The maximum shift of a host atom and outward shift of the neighbours of point defects in crystals that contain nitrogen

This table gives the maximum shift of a host atom and outward shift of the neighbours for 7 point defects in crystals that contain nitrogen. The values come from calculations with PBEsol, done in Quantum ESPRESSO.

\begin{tabular}{lrrrr}
\hline
crystal & crystal structure & defect & max. shift of a host atom (Å) & mean outward shift of neighbours (Å) \\
\hline
Zr2Hf2C3N & R-3m & N vacancy, cell of 31 atoms & 0.05 & 0.05 \\
Al5GaN6 & P3m1 & N vacancy (site 4 of 6), cell of 47 atoms & 0.08 & -0.04 \\
TiMoN2 & P6\_3/mmc & Ti vacancy, cell of 31 atoms & 0.15 & 0.09 \\
Si3N4 & P6\_3/m & Si vacancy, cell of 27 atoms & 0.16 & 0.11 \\
Al2GaN3 & P3m1 & Al vacancy (site 2 of 2), cell of 23 atoms & 0.25 & 0.24 \\
Si2GeSn3N8 & Pm & Si vacancy (site 2 of 2), cell of 27 atoms & 0.52 & 0.19 \\
LiRuN & P6\_3mc & Li-on-Ru antisite, +1.6\% biaxial strain in the (0001) plane, cell of 24 atoms & 0.59 & 0.14 \\
\hline
\end{tabular}

Crystals with a larger maximum shift of a host atom mostly have a larger outward shift of the neighbours as well. There are exceptions. The tendency fails for the Li-on-Ru antisite in LiRuN and the Al vacancy in Al2GaN3. Of the two, the Li-on-Ru antisite in LiRuN has the larger maximum shift of a host atom, with 0.59 Å against 0.25 Å. But the outward shift of the neighbours of the Li-on-Ru antisite in LiRuN is smaller: 0.14 Å against 0.24 Å.